### Results for crystals that contain bromine: mean nearest-neighbour distance, density and formation energy

The table lists mean nearest-neighbour distance, density and formation energy for 14 crystals that contain bromine, calculated with r2SCAN in VASP. The mean atomic mass follows directly from the formula and is not a calculated value.

| crystal | mean nearest-neighbour distance (Å) | density (g/cm³) | formation energy (eV/atom) | mean atomic mass (u) |
|---|---|---|---|---|
| Cd2Ge2Br3N3 (R3) | 2.2019 | 5.9 | -0.118 | 65.18 |
| CuBiBr4 (R-3m) | 2.5394 | 5.7 | -0.532 | 98.69 |
| InCdBr3 (Pnma) | 2.8375 | 5.0 | -1.050 | 93.39 |
| CsRbPdBr6 (F-43m) | 2.7762 | 4.5 | -1.294 | 89.36 |
| Cs2Cd2I5Br (I4/mmm) | 3.1654 | 4.8 | -1.314 | 120.50 |
| K2GeBr6 (Fm-3m) | 2.7542 | 3.7 | -1.337 | 70.03 |
| Cs2HgPbBr6 (P4/mmm) | 3.0534 | 5.0 | -1.430 | 115.30 |
| Cs2Sn2IBr4Cl (P4/mmm) | 3.1211 | 4.0 | -1.438 | 98.52 |
| Cs2GeSnBr2Cl4 (I4/mmm) | 2.9171 | 3.8 | -1.503 | 75.88 |
| Cs2Pb2Br5Cl (Fmm2) | 3.0675 | 4.7 | -1.646 | 111.52 |
| Cs2Cd2Br3Cl3 (R-3m) | 2.9145 | 4.4 | -1.670 | 83.67 |
| Rb2Li2Br2O (I4/mmm) | 2.5922 | 3.6 | -1.723 | 51.52 |
| K3LiBr4 (Pm-3m) | 3.2130 | 2.8 | -1.939 | 55.48 |
| Cs3LaBr6 (Fm-3m) | 3.2768 | 3.4 | -2.214 | 101.71 |

Where the density is higher, the formation energy is higher in most cases. The comparison between Cs2Pb2Br5Cl and K2GeBr6 breaks the pattern. The density is 4.7 g/cm³ for Cs2Pb2Br5Cl and 3.7 g/cm³ for K2GeBr6, but the formation energy of Cs2Pb2Br5Cl, -1.646 eV/atom, is lower than the -1.337 eV/atom found for K2GeBr6. Cs2HgPbBr6 against CsRbPdBr6 breaks the tendency too. The density of Cs2HgPbBr6 is higher (5.0 g/cm³ vs. 4.5 g/cm³), but its formation energy, -1.430 eV/atom, is lower than the -1.294 eV/atom of CsRbPdBr6. The mean density is 5.0 g/cm³ among the 4 crystals that contain cadmium and 4.1 g/cm³ among the rest. The density is highest for Cd2Ge2Br3N3 and lowest for K3LiBr4, at 5.9 g/cm³ and 2.8 g/cm³.